Using PBEsol calculations run in GPAW, the surface energy, ionisation energy, electron affinity and minimum direct gap were determined for 16 films that contain aluminium. The results are shown below.

| crystal | crystal structure | film | surface energy (J/m²) | ionisation energy (eV) | electron affinity (eV) | minimum direct gap (eV) |
|---|---|---|---|---|---|---|
| AlGaIn2As4(010) | Cm | 8.3 Å | 0.616 | 5.070 | 4.032 | 1.179 |
| AlBN2(100) | Pmn2_1 | 9.9 Å | 0.902 | 5.170 | 2.263 | 2.907 |
| InAlN2(110) | I-42d | 10.0 Å | 1.925 | 5.391 | 4.366 | 1.214 |
| Al6As5P(010) | Cm | 12.0 Å | 0.817 | 5.408 | 4.464 | 1.434 |
| AlH3(001) | Pnnm | 8.6 Å | 0.909 | 5.667 | 3.580 | 2.235 |
| Al3Sb2As(11-20) | P3m1 | 8.5 Å | 0.620 | 5.023 | 4.283 | 1.052 |
| AlIn2P3(010) | Cc | 12.2 Å | 0.833 | 5.412 | 4.256 | 1.518 |
| AlPO4(100) | I-4 | 7.6 Å | 1.092 | 8.463 | 4.683 | 3.780 |
| Al4AsP3(010) | Cm | 3.9 Å | 0.767 | 5.946 | 3.850 | 2.224 |
| Al3Sb2P(110) | Cmc2_1 | 12.5 Å | 0.676 | 5.181 | 3.971 | 1.286 |
| AlCdAsSe(11-20) | R3m | 6.2 Å | 0.565 | 5.520 | 4.432 | 1.120 |
| Al2GaP3(010) | Imm2 | 17.4 Å | 1.062 | 5.469 | 4.401 | 1.590 |
| Al2InAs2P(010) | Cm | 4.1 Å | 0.632 | 5.583 | 3.744 | 1.905 |
| AlAs(11-20) | wurtzite | 16.0 Å | 0.741 | 5.348 | 3.907 | 1.580 |
| ScAl3N4(010) | Cm | 6.4 Å | 1.892 | 5.077 | 2.522 | 2.614 |
| Na3AlP2(001) | Ibam | 4.5 Å | 0.505 | 2.893 | 2.142 | 1.060 |

Sorting the crystals by surface energy reveals a general tendency for the minimum direct gap to be larger where the surface energy is higher. A counterexample is provided by InAlN2(110), whose surface energy of 1.925 J/m² is higher than the 0.767 J/m² of Al4AsP3(010), while its minimum direct gap of 1.214 eV is smaller than that of Al4AsP3(010), which is 2.224 eV. Among all entries, the largest minimum direct gap is found for AlPO4(100) and the smallest minimum direct gap for Al3Sb2As(11-20), with values of 3.780 eV and 1.052 eV respectively.